Computed elastic constant C13, Poisson's ratio, Debye temperature and shear modulus of crystals of space group P-6m2 that contain carbon

Here we look at 17 crystals of space group P-6m2 that contain carbon. For each one the table gives elastic constant C13, Poisson's ratio, Debye temperature and shear modulus, calculated with PET-OMat-S using UPET.

| crystal | C13 (GPa) | Poisson's ratio | elastic Debye temperature (K) | shear modulus (GPa) |
|---|---|---|---|---|
| KHgCO3F | 35.1 | 0.3596 | 246 | 16 |
| Li6CS | 4.4 | 0.3426 | 447 | 14 |
| Zn3Ge3B2C2 | 67.5 | 0.3244 | 373 | 40 |
| Li6SeC | 1.6 | 0.2851 | 413 | 18 |
| Ti6CrSiC4 | 124.0 | 0.2719 | 687 | 108 |
| Ta2MoCN2 | 193.9 | 0.2611 | 573 | 187 |
| Ta2WCN2 | 190.8 | 0.2578 | 537 | 192 |
| Ti6CrAlC4 | 102.0 | 0.2576 | 680 | 105 |
| TiNb2CN2 | 121.8 | 0.2496 | 725 | 164 |
| Ti2MoSiC2 | 147.7 | 0.2482 | 680 | 125 |
| Ta2CrCN2 | 147.2 | 0.2474 | 564 | 168 |
| ScZrInC | 42.1 | 0.2438 | 380 | 55 |
| Ti2NbSiC2 | 130.1 | 0.2334 | 694 | 127 |
| ZrTiInC | 50.8 | 0.2239 | 438 | 76 |
| Ge3C | 44.1 | 0.2216 | 352 | 41 |
| Ti4AlGeC2 | 63.0 | 0.1962 | 657 | 109 |
| SiC | -138.3 | 0.1142 | 1158 | 188 |

Compare the columns for shear modulus and Debye temperature. Where the shear modulus is higher, the Debye temperature is mostly higher too. The tendency does not hold everywhere. Take Ta2WCN2 and Ti6CrSiC4. The shear modulus of Ta2WCN2 is 192 GPa and that of Ti6CrSiC4 is 108 GPa, so Ta2WCN2 has the higher shear modulus. Even so, the Debye temperature of Ta2WCN2 is lower than that of Ti6CrSiC4, 537 K compared with 687 K.